Point defects in crystals that contain tellurium: calculated maximum shift of a host atom and gap between filled and empty levels

Gathered in the table are 8 point defects in crystals that contain tellurium, together with their maximum shift of a host atom and gap between filled and empty levels as calculated with CP2K using PBE+D4.

| crystal | crystal structure | defect | max. shift of a host atom (Å) | gap between filled and empty levels (eV) |
|---|---|---|---|---|
| BiTeCl | P6_3mc | Te vacancy, +1.6% biaxial strain in the (0001) plane, cell of 23 atoms | 0.354 | 0.74 |
| Cd8Te6SeS | Pmm2 | Cd vacancy (next to 1 Se and 3 Te), cell of 31 atoms | 0.418 | 0.00 |
| Te | P3_221 | O interstitial, cell of 28 atoms | 0.426 | 0.02 |
| ZnCd2Te2Se | P3m1 | Zn vacancy, cell of 23 atoms | 0.447 | 0.00 |
| Cd2TeS | R3m | H interstitial, cell of 29 atoms | 0.628 | 0.00 |
| Cd4Te2SeS | R3m | Se vacancy, cell of 31 atoms | 0.988 | 0.38 |
| Cd5HgTe3S3 | Pm | Cd vacancy (site 2 of 5), cell of 23 atoms | 1.258 | 0.35 |
| Cd3Hg2Te3Se2 | R3m | Se vacancy (next to 1 Cd and 3 Hg), cell of 29 atoms | 1.809 | 0.35 |

The gaps between filled and empty levels do not follow the maximum shifts of a host atom in any recognisable way across these crystals.